Point defects in crystals that contain magnesium: substitution energy, maximum gap near the Fermi level and change in volume per atom

The table covers 11 point defects in crystals that contain magnesium. Their substitution energy, maximum gap near the Fermi level and change in volume per atom were not measured but calculated, using PBE as implemented in VASP.

| crystal | crystal structure | defect | substitution energy (eV) | max. gap near the Fermi level (eV) | change in volume (%) |
|---|---|---|---|---|---|
| MgZn4CdO6 | P3m1 | Ga-doped, cell of 36 atoms | -0.6 | 0.293 | 0.33 |
| MgSnAs2 | I-42d | In-doped, cell of 32 atoms | 0.5 | 0.426 | -0.01 |
| MgGe2O5 | Pc | P-doped, cell of 32 atoms | 4.9 | 0.584 | 1.69 |
| Mg4GeSnO8 | P3m1 | Ag-doped, cell of 28 atoms | 6.0 | 0.874 | 3.27 |
| MgZn3O4 | P3m1 | Al-doped, cell of 32 atoms | -2.7 | 1.164 | -0.18 |
| MgCdTe2 | P-4m2 | Se-doped, cell of 32 atoms | -0.5 | 1.337 | -1.37 |
| Mg2Zn3O5 | Cm | Ga-doped, cell of 30 atoms | 0.0 | 1.432 | 0.88 |
| Mg4SiSnO8 | F-43m | Cd-doped, cell of 28 atoms | 4.1 | 2.013 | 3.28 |
| MgZnO2 | R-3m | Ga-doped, +1% biaxial strain in the (0001) plane, cell of 28 atoms | 1.1 | 2.112 | 0.93 |
| Mg2ScGa3O8 | Cm | Ge-doped, cell of 28 atoms | 2.0 | 2.223 | 1.14 |
| Mg2ZnO3 | C2/c | Li-doped, cell of 36 atoms | 0.0 | 2.858 | -0.94 |

The maximum gap near the Fermi level ranged from 0.293 eV for Ga-doped MgZn4CdO6 to 2.858 eV for Li-doped Mg2ZnO3. In this set, the maximum gap near the Fermi level did not follow the substitution energy in any clear way.

Only neutral defects were considered, and each energy assumes that atoms were exchanged with the pure elements.